# Calculated maximum atomic spin moment and maximum gap near the Fermi level of gallium-doped crystals

We calculate the maximum atomic spin moment and maximum gap near the Fermi level of 7 gallium-doped crystals with PBE, using SIESTA 5.4.2, and collect the results in the table below. The crystal structures used here are relaxed beforehand with PBEsol.

| crystal | crystal structure | defect | max. spin moment of an atom (μB) | max. gap near the Fermi level (eV) |
|---|---|---|---|---|
| Si3N4 | I-43d | Ga-doped, cell of 28 atoms | 0.08 | 3.8 |
| Mg2GeSnO6 | R3 | Ga-doped, cell of 40 atoms | 0.10 | 3.1 |
| SiGe5N8 | I-4 | Ga-doped, cell of 28 atoms | 0.10 | 2.2 |
| ZrHfGe2O8 | I-4 | Ga-doped, cell of 24 atoms | 0.12 | 4.0 |
| LuScSi2O7 | C2 | Ga-doped, cell of 44 atoms | 0.27 | 4.7 |
| ScInSi2O7 | C2 | Ga-doped, cell of 33 atoms | 0.36 | 3.3 |
| Na2GeO3 | Cmc2_1 | Ga-doped, cell of 36 atoms | 0.37 | 3.0 |

Across the table, maximum gap near the Fermi level and maximum atomic spin moment vary without a clear pattern between them.